Below are calculated values of minimum direct gaps for 11 crystals that contain boron. The calculations used HSE03 in VASP. All calculations start from structures that had been relaxed with rev-vdW-DF2. The mean atomic mass is given for reference. It follows from the formula alone.

```
crystal           minimum direct gap (eV)  mean atomic mass (u)
AlB5N6 (Amm2)                        4.12                  13.8
GaB3P2N2 (P-6m2)                     0.99                  24.0
BN (P-6m2)                           5.57                  12.4
AlB3P2N2 (P-6m2)                     0.96                  18.7
BN (P6_3/mmc)                        4.57                  12.4
BP (P-6m2)                           1.11                  20.9
BAs (P-6m2)                          0.97                  42.9
BN (Fmm2)                            5.65                  12.4
BSb (P-6m2)                          0.38                  66.3
AlB3PN3 (P-6m2)                      1.11                  16.6
BN (rock salt)                       7.00                  12.4
```

The minimum direct gap tends to fall as the mean atomic mass rises. Some crystals do not follow this. GaB3P2N2 and AlB3P2N2 do not fit the tendency. The mean atomic mass is 24.0 u for GaB3P2N2 and 18.7 u for AlB3P2N2. The minimum direct gap is 0.99 eV for GaB3P2N2 and 0.96 eV for AlB3P2N2, so the minimum direct gap of GaB3P2N2 is larger. Along BN (P-6m2) 5.57 eV, BP 1.11 eV, BAs 0.97 eV, BSb 0.38 eV, only one element changes, each time to the next one down its group. The minimum direct gap drops with each step. Whether each of these crystals can be made is not shown by the calculations. Some are known only in theory.